## The density and mean nearest-neighbour distance of crystals that contain tungsten

The table below collects the density and mean nearest-neighbour distance of 16 crystals that contain tungsten, all of them calculated with r2SCAN in VASP 6.6.1.

| crystal | structure | density (g/cm³) | mean nearest-neighbour distance (Å) |
|---|---|---|---|
| HfTi2WO8 | C2/m | 7.2 | 1.9790 |
| IrW3O8 | Immm | 10.7 | 1.9824 |
| TiWN | P3m1 | 11.2 | 2.0925 |
| RuWN2 | R-3m | 13.0 | 2.1614 |
| W2Mo3N5 | P-6m2 | 11.8 | 2.1684 |
| HfTa2W2C5 | C2/m | 14.5 | 2.1768 |
| Sr3WO6 | Fm-3m | 5.8 | 2.1806 |
| WMo3C4 | P6_3/mmc | 10.3 | 2.2031 |
| Ta2W3MoC6 | Cm | 13.9 | 2.2043 |
| WMoS3O | Amm2 | 6.6 | 2.2052 |
| Ta2NbW3C6 | Cm | 13.6 | 2.2088 |
| Ta4WN5 | P-6m2 | 15.2 | 2.2146 |
| ZrWSe4 | Pc | 7.3 | 2.5619 |
| Ta3Al2W3 | R32 | 14.6 | 2.6086 |
| TaWSi4 | Cmme | 9.5 | 2.6329 |
| NbWSi4 | Cmmm | 7.7 | 2.6489 |

The mean nearest-neighbour distance and the density of these crystals do not appear to be related in any clear way. The densities range from 5.8 g/cm³ for Sr3WO6 up to 15.2 g/cm³ for Ta4WN5. Ta3Al2W3 and TaWSi4 have nearly the same mean nearest-neighbour distance, 2.6086 Å and 2.6329 Å, but their densities differ clearly, at 14.6 g/cm³ and 9.5 g/cm³. Among the 6 crystals that contain tantalum, the density is 13.6 g/cm³ on average, while the remaining crystals give a mean of 9.2 g/cm³.